A look at entropy at 298 K and Debye temperature across crystals of space group P4/mmm

Below you'll find the entropy at 298 K and Debye temperature of 10 crystals of space group P4/mmm. Everything was calculated in Quantum ESPRESSO 7.5 at the PBEsol level.

```
crystal  entropy at 298 K (J/(K·mol of atoms))  elastic Debye temperature (K)
ScAlN2                                    15.5                          996.8
ScZrN2                                    16.0                          801.3
ScHfN2                                    17.4                          664.2
MgCdO2                                    24.7                          498.6
CaCdF4                                    25.6                          386.8
LiScPd2                                   31.2                          330.1
TiZnIr2                                   32.5                          344.6
NaAgCl2                                   41.7                          219.1
K2BrCl                                    45.0                          199.5
Ag2BrCl                                   50.2                          147.6
```

The highest Debye temperature in the table belongs to ScAlN2, at 996.8 K, and the lowest to Ag2BrCl, at 147.6 K. Debye temperature and entropy at 298 K mostly pull in opposite directions in this table. TiZnIr2 and LiScPd2 don't follow the trend. The Debye temperature of TiZnIr2 is 344.6 K, that of LiScPd2 330.1 K, yet TiZnIr2 has the higher entropy at 298 K: 32.5 J/(K·mol of atoms) against 31.2 J/(K·mol of atoms). Take the 3 crystals that contain nitrogen: mean Debye temperature 820.8 K. The others: mean Debye temperature 303.8 K.